# The densities of states near the Fermi level of crystals that contain tin

For 6 crystals that contain tin, the densities of states near the Fermi level were calculated with PBEsol+D3(BJ) using GPAW and are given below. All structures had been relaxed with PBE+D3(BJ) prior to these calculations. The mean atomic mass requires no calculation, as the formula determines it.

```
crystal	mean atomic mass (u)	DOS within 0.2 eV of the Fermi level (states/eV per atom)
HgSnSe3 (P3m1)	111.2	0.520
SnTeSe (P3m1)	108.4	0.511
Zn2Sn2Te3Se3 (Cm)	98.8	0.358
Sn2TeSe2S (P3m1)	92.5	0.218
SnO (P4/nmm)	67.4	0.041
CuSnO2 (P4/nmm)	53.6	0.396
```

The density of states near the Fermi level spans from 0.041 states/eV per atom for SnO to 0.520 states/eV per atom for HgSnSe3. A higher mean atomic mass mostly goes with a higher density of states near the Fermi level. Sn2TeSe2S departs from this trend: its mean atomic mass of 92.5 u exceeds the 53.6 u of CuSnO2, yet its density of states near the Fermi level of 0.218 states/eV per atom is lower than the 0.396 states/eV per atom of CuSnO2.